The table lists the calculated substitution energy and density of states near the Fermi level of 10 indium-doped crystals that contain tin, obtained at the PBE level with Quantum ESPRESSO 7.5.

```
crystal    crystal structure                      defect  substitution energy (eV)  DOS within 0.4 eV of the Fermi level (states/eV per atom)
SiGe2Sn                 P3m1  In-doped, cell of 36 atoms                       0.2                                                      0.130
GaPt6Sn               P4/mmm  In-doped, cell of 32 atoms                       0.1                                                      0.505
SiGeSn2                  R3m  In-doped, cell of 28 atoms                       0.2                                                      0.222
Ge2Sn                   P3m1  In-doped, cell of 24 atoms                       0.3                                                      0.145
NaAgSn              P6_3/mmc  In-doped, cell of 36 atoms                       0.0                                                      0.378
CdSnP2                   R3m  In-doped, cell of 28 atoms                      −0.3                                                      0.167
AuSn2                   Pbca  In-doped, cell of 24 atoms                       0.0                                                      0.404
LiPt2Sn             P6_3/mmc  In-doped, cell of 32 atoms                       0.2                                                      0.440
Ba2TaSnO6             P4/mmm  In-doped, cell of 40 atoms                      −1.0                                                      0.057
Si3Ge5Sn2                R3m  In-doped, cell of 30 atoms                       0.2                                                      0.107
```

The substitution energy ranged from −1.0 eV for In-doped Ba2TaSnO6 to 0.3 eV for In-doped Ge2Sn. In this table, the substitution energy and the density of states near the Fermi level showed no clear relation to each other. The 4 crystals that contain germanium had a mean substitution energy of 0.2 eV, the rest one of −0.2 eV.

Here the defects were neutral. Atoms added or removed were exchanged with the pure elements, and the energies reflect that.